**Band gaps of crystals that contain oxygen**

We calculate the band gaps of 16 crystals that contain oxygen with HSE06@PBE, running GPAW 26.7.0, and collect the results in this table. Before these calculations, we relax all crystal structures with PBEsol. The calculations do not produce the mean atomic mass. We compute it from the formula.

| crystal | structure | mean atomic mass (u) | band gap (eV) |
|---|---|---|---|
| SiGeSn2O8 | I-4 | 38.84 | 3.4 |
| AlGaAg2O4 | C2/m | 47.06 | 1.6 |
| Ba2LiInO4 | P4/mmm | 57.55 | 2.6 |
| LiO | P6_3/mmc | 11.47 | 4.4 |
| Ba6SiSnO10 | I-42m | 62.82 | 3.5 |
| Ba2LaNbO6 | Pmm2 | 60.25 | 4.4 |
| YHf2InO7 | C2 | 61.15 | 5.1 |
| BaSr3Sn4O8 | P1 | 62.69 | 2.5 |
| ZnSiO3 | R32 | 28.29 | 5.3 |
| SnO2 | P6_222 | 50.24 | 3.7 |
| Ba2CaWO6 | I4/m | 59.46 | 4.7 |
| Li2Sn2O5 | Ccc2 | 36.81 | 3.6 |
| Sr2TaBiO6 | Pmm2 | 66.12 | 2.7 |
| YGaO3 | C2/m | 41.33 | 4.7 |
| BaZrHfPbO6 | I-4 | 71.02 | 4.7 |
| YInO3 | R32 | 50.34 | 4.2 |

The table's largest band gap belongs to ZnSiO3 (5.3 eV), its smallest to AlGaAg2O4 (1.6 eV). Across these crystals, the mean atomic mass and the band gap do not relate in any obvious pattern.